# Mean nearest-neighbour distance and density in a set of crystals that contain barium

Each row is one of 11 crystals that contain barium. The mean nearest-neighbour distance and density come from calculations with LAK. The program was VASP.

| crystal | structure | mean nearest-neighbour distance (Å) | density (g/cm³) |
|---|---|---|---|
| BaHf2PbO6 | Pmm2 | 2.1947 | 9.1 |
| BaCaHf2O6 | P4/mmm | 2.2403 | 7.4 |
| Ba2ZrHfO6 | P4/mmm | 2.2792 | 7.1 |
| BaZr2PbO6 | P4/mmm | 2.2804 | 6.9 |
| Ba2NbSnO6 | P4/mmm | 2.2363 | 6.6 |
| Ba2NbInO6 | Fm-3m | 2.2320 | 6.4 |
| Ba2ZrTiO6 | Amm2 | 2.1511 | 5.9 |
| Ba2YNbO6 | Fm-3m | 2.2518 | 5.8 |
| BaTiO3 | R3m | 2.0804 | 5.7 |
| BaZrAl2O6 | R32 | 2.0087 | 5.7 |
| Ba3SeO2 | P-3m1 | 2.9300 | 5.5 |

Do not look for a pattern between density and mean nearest-neighbour distance here. The table shows none. Ba3SeO2 has the largest mean nearest-neighbour distance in the table, at 2.9300 Å. BaZrAl2O6 has the smallest mean nearest-neighbour distance, at 2.0087 Å.